# Calculated Debye temperature and minimum direct gap of crystals of space group I-4m2

This table holds calculated Debye temperature and minimum direct gap for 8 crystals of space group I-4m2. I ran the calculations in the unnamed plane-wave code at the PBE level.

```
crystal	elastic Debye temperature (K)	minimum direct gap (eV)
CsGaF4	130	5.62
RbGaF4	171	5.39
Cd3TeS2	190	0.50
KGaF4	205	5.25
MgCd2Se2S	212	1.27
AlGa4As5	335	0.45
Ga3As2P	354	0.59
Si4Ge5Sn	391	0.28
```

The Debye temperature of Si4Ge5Sn, 391 K, is the highest in the table, and that of CsGaF4, 130 K, is the lowest. As a rule, the minimum direct gap falls as the Debye temperature rises in this table, though not in every case.

The tendency does not hold for MgCd2Se2S and Cd3TeS2. The Debye temperature of MgCd2Se2S is higher (212 K against 190 K), but its minimum direct gap (1.27 eV) is larger than that of Cd3TeS2 (0.50 eV). Separating out the 3 crystals that contain fluorine gives a mean Debye temperature of 169 K for them and 296 K for the rest.